**Properties of crystals that contain potassium: volumes per atom**

For 19 crystals that contain potassium, the volumes per atom were calculated with PET-OMat-S, using UPET, and are collected in the table. The mean atomic mass was obtained from the formula, not from the calculations.

| crystal | structure | volume per atom (Å³) | mean atomic mass (u) |
|---|---|---|---|
| KCrP2S7 | C2 | 25.08 | 34 |
| K2MnF4 | I4/mmm | 17.30 | 30 |
| KEuNi2As2 | P-3m1 | 22.24 | 76 |
| K2TaCl6 | Fm-3m | 28.76 | 52 |
| KZn2BCl2O3 | R32 | 21.58 | 33 |
| K3BaSe2I | P4/mmm | 44.31 | 77 |
| KLiS2 | P3m1 | 24.71 | 28 |
| K3GaF6 | Fm-3m | 17.44 | 30 |
| KCrF3 | C2/m | 15.45 | 30 |
| K4HgAsP | R3m | 37.91 | 66 |
| K2PtH6 | Fm-3m | 15.36 | 31 |
| K2SnI6 | P2_1/c | 45.11 | 106 |
| K6HS2Cl | C2 | 39.16 | 34 |
| KRuO4 | I4_1/a | 18.06 | 34 |
| KFeNiAs2 | I-4m2 | 19.88 | 61 |
| K3NaCr2O8 | P-3m1 | 16.70 | 27 |
| Cs7K5In2As6 | Pm | 42.17 | 90 |
| K2ScAuCl6 | Fm-3m | 28.41 | 53 |
| KAuS5 | Ibam | 28.00 | 57 |

The volume per atom ranges from 15.36 Å³ for K2PtH6 to 45.11 Å³ for K2SnI6. Where the mean atomic mass is higher, the volume per atom is usually larger too. Not all crystals follow this pattern. For KEuNi2As2, the mean atomic mass is 76 u and thus higher than the 34 u of K6HS2Cl, while the volume per atom of KEuNi2As2 (22.24 Å³) is smaller than that of K6HS2Cl (39.16 Å³). The crystals KEuNi2As2 and K3BaSe2I have nearly the same mean atomic mass (76 u and 77 u) but clearly different values of volume per atom (22.24 Å³ and 44.31 Å³).